**Calculated volume per atom and maximum atomic spin moment of crystals of three elements**

Calculated volume per atom and maximum atomic spin moment are tabulated for 11 crystals of three elements. Calculations were done with PBEsol in Quantum ESPRESSO. The mean atomic mass is not a calculated result. It follows from the formula.

| crystal | structure | volume per atom (Å³) | mean atomic mass (u) | max. spin moment of an atom (μB) |
|---|---|---|---|---|
| FeBO3 | R-3c | 8.8 | 22.9 | 3.676 |
| Zr2CrN | P6_3/mmc | 15.2 | 62.1 | 2.319 |
| Co3PdPt2 | P3m1 | 13.0 | 112.2 | 2.005 |
| CoCuPt2 | P-6m2 | 13.2 | 128.2 | 1.977 |
| Co2NiAg | R3m | 12.1 | 71.1 | 1.803 |
| VNiAs | half-Heusler | 14.2 | 61.5 | 1.483 |
| Mn3InC | Pm-3m | 11.5 | 58.3 | 1.323 |
| CaFe4O8 | R-3m | 11.2 | 30.1 | 1.318 |
| TiTaO4 | I4_1md | 11.1 | 48.8 | 0.393 |
| TiAlCo2 | P4/mmm | 11.9 | 48.2 | 0.368 |
| Y3Ni13B2 | P6/mmm | 12.3 | 58.4 | 0.232 |

Of all entries, Zr2CrN has the largest volume per atom (15.2 Å³) and FeBO3 the smallest (8.8 Å³). A tendency is seen: as the mean atomic mass rises, the volume per atom mostly rises with it.

Compare Co3PdPt2 (mean atomic mass 112.2 u, volume per atom 13.0 Å³) with Zr2CrN (mean atomic mass 62.1 u, volume per atom 15.2 Å³). Co3PdPt2 has the higher mean atomic mass, yet the smaller volume per atom. The mean volume per atom is 10.4 Å³ for the 3 crystals that contain oxygen and 12.9 Å³ for all others.